### Calculated estimated Vickers hardness and elastic constant C12 for crystals that contain aluminium

The table below holds calculated values of estimated Vickers hardness and elastic constant C12 for 9 crystals that contain aluminium. All of them come from WC runs in SIESTA.

| crystal | estimated Vickers hardness (GPa) | C12 (GPa) |
|---|---|---|
| InAlSb2 (I-42d) | 3.79 | 37.78 |
| AlSb (wurtzite) | 4.34 | 37.57 |
| GaAlSb2 (P3m1) | 4.41 | 35.38 |
| AlSb (Pa-3) | 4.66 | 35.36 |
| Al2SbAs (P3m1) | 4.84 | 40.87 |
| AlInAs2 (I-42d) | 4.95 | 50.12 |
| AlAs (zinc blende) | 5.95 | 53.18 |
| Al2AsP (R3m) | 6.36 | 49.34 |
| AlP (zinc blende) | 6.87 | 63.59 |

AlP has the highest estimated Vickers hardness in the table, 6.87 GPa, and InAlSb2 the lowest, 3.79 GPa. Crystals with a higher estimated Vickers hardness mostly have a higher elastic constant C12 as well. AlSb (Pa-3) and InAlSb2 go against this tendency: AlSb (Pa-3) has the higher estimated Vickers hardness (4.66 GPa against 3.79 GPa), yet its elastic constant C12 is lower (35.36 GPa against 37.78 GPa). Averaged over the 5 crystals that contain antimony, the estimated Vickers hardness is 4.41 GPa. The remaining crystals average 6.03 GPa.